Computed lattice parameter a and band gap across crystals with the wurtzite structure

This table gives the lattice parameter a and band gap of 8 crystals with the wurtzite structure as calculated with PBE+D3(BJ) in SIESTA. The mean atomic mass in the table is not a calculated result but follows directly from the formula.

```
crystal  a (Å)  band gap (eV)  mean atomic mass (u)
InP      4.183            0.7                 72.90
InAs     4.327            0.0                 94.87
HgSe     4.404            0.0                139.78
InSb     4.635            0.0                118.29
InN      3.589            0.0                 64.41
CdSe     4.353            0.7                 95.69
CuCl     3.762            1.1                 49.50
SiC      3.085            2.3                 20.05
```

- No crystal here exceeds InSb in lattice parameter a, which reaches 4.635 Å, and none falls below SiC, which comes to 3.085 Å.
- In most pairs of crystals, the one with the larger lattice parameter a also has the higher mean atomic mass.
- The tendency does not hold for InSb compared with HgSe. With 4.635 Å its lattice parameter a is larger than the 4.404 Å of HgSe, while its mean atomic mass of 118.29 u is lower than 139.78 u.
- For InN 3.589 Å, InP 4.183 Å, InAs 4.327 Å, InSb 4.635 Å, each step down the group brings an increase in lattice parameter a.